Formation energy, minimum optical phonon frequency and density across crystals that contain carbon

The table below lists formation energy, minimum optical phonon frequency and density for 13 crystals that contain carbon. All values were calculated with PET-OMAD-S+D3(BJ) in UPET.

| crystal | structure | formation energy (eV/atom) | min. optical phonon at Γ (cm⁻¹) | density (g/cm³) |
|---|---|---|---|---|
| SiC | P6_3mc | -0.31 | 186.06 | 3.27 |
| TiSi3C4 | P3m1 | -0.18 | 121.03 | 3.47 |
| ZrSi7C8 | Pm | -0.17 | 109.00 | 3.68 |
| Si5GeC4 | I-4 | -0.04 | 208.12 | 3.69 |
| ZrSi4C5 | R3m | -0.13 | -74.97 | 3.90 |
| Si7SnC8 | Pm | -0.12 | 118.08 | 3.96 |
| ZrSi3C4 | R3m | -0.10 | -80.53 | 4.04 |
| Si5SnC6 | P3m1 | -0.05 | 85.22 | 4.16 |
| Si4SnC5 | P3m1 | 0.00 | 99.04 | 4.32 |
| HfSi7C8 | Pm | -0.19 | 92.21 | 4.53 |
| Si7PbC8 | Pm | 0.02 | 79.53 | 4.72 |
| HfSi5C6 | P3m1 | -0.18 | -87.92 | 4.91 |
| HfSi3C4 | R3m | -0.12 | 58.12 | 5.64 |

Density and minimum optical phonon frequency mostly move in opposite directions. Where the density is higher, the minimum optical phonon frequency is usually lower. Si4SnC5 and ZrSi4C5 go against this. Si4SnC5 has the higher density, 4.32 g/cm³ against 3.90 g/cm³. Yet its minimum optical phonon frequency is higher, 99.04 cm⁻¹ against -74.97 cm⁻¹. HfSi7C8 and ZrSi3C4 also go against the tendency. With 4.53 g/cm³ against 4.04 g/cm³, HfSi7C8 has the higher density. Its minimum optical phonon frequency of 92.21 cm⁻¹ is still higher than the -80.53 cm⁻¹ of ZrSi3C4. Averaged over the 3 crystals that contain zirconium, the minimum optical phonon frequency is -15.50 cm⁻¹. For the rest it is 95.95 cm⁻¹. Please read the negative entries in the phonon table as imaginary frequencies. Each of them shows that the structure is not stable in this form.